Table of volume per atom and lattice parameter c for crystals of space group P3m1 that contain cobalt

The table lists the volume per atom and lattice parameter c of 7 crystals of space group P3m1 that contain cobalt, calculated with AM05 in VASP. The mean atomic mass column was determined from the composition alone and did not depend on the calculations.

```
crystal        volume per atom (Å³)  mean atomic mass (u)    c (Å)
HfTa2NbGa2Co6                  12.9                 93.86   7.5804
Al6CoNi3                       13.4                 39.69   9.7587
Al6CoRu3                       14.8                 52.40  10.0271
Al6CoIr3                       14.9                 79.75  10.1098
CoPd3Te2Se2                    18.4                 98.92  11.0579
CoPd3Te2SeS                    18.0                 93.05  11.1034
CoPd3Te2S2                     17.5                 87.19  11.1499
```

With 11.1499 Å, CoPd3Te2S2 showed the largest lattice parameter c of all entries. At the other end, the lattice parameter c of HfTa2NbGa2Co6 was 7.5804 Å. A tendency was seen for the volume per atom to be larger in crystals with a larger lattice parameter c. An exception was CoPd3Te2S2, whose lattice parameter c of 11.1499 Å exceeded the 11.0579 Å of CoPd3Te2Se2, while its volume per atom of 17.5 Å³ was smaller than the 18.4 Å³ of CoPd3Te2Se2. The mean lattice parameter c was 11.1037 Å among the 3 crystals that contain tellurium and 9.3690 Å among those that did not.